Maximum shift of a host atom and gap between filled and empty levels for a set of point defects in crystals that contain oxygen

The table below lists the maximum shift of a host atom and gap between filled and empty levels of 6 point defects in crystals that contain oxygen, calculated with PBEsol in GPAW 26.7.0.

| crystal | crystal structure | defect | max. shift of a host atom (Å) | gap between filled and empty levels (eV) |
|---|---|---|---|---|
| TaNbO5 | Pmc2_1 | Ta-on-Nb antisite, cell of 28 atoms | 0.0 | 2.81 |
| Si3PbO8 | C2 | O vacancy (site 4 of 4), cell of 23 atoms | 0.6 | 2.17 |
| Al4Bi2O9 | Pbam | O vacancy (site 3 of 4), cell of 29 atoms | 0.4 | 1.50 |
| GeO2 | P3_221 | H interstitial, cell of 28 atoms | 0.4 | 0.00 |
| SnO2 | P4_2/mnm | Sn vacancy, cell of 23 atoms | 0.1 | 0.00 |
| In2CdO4 | spinel | In vacancy, cell of 27 atoms | 0.3 | 0.00 |

No clear connection between the gap between filled and empty levels and the maximum shift of a host atom can be seen among these crystals.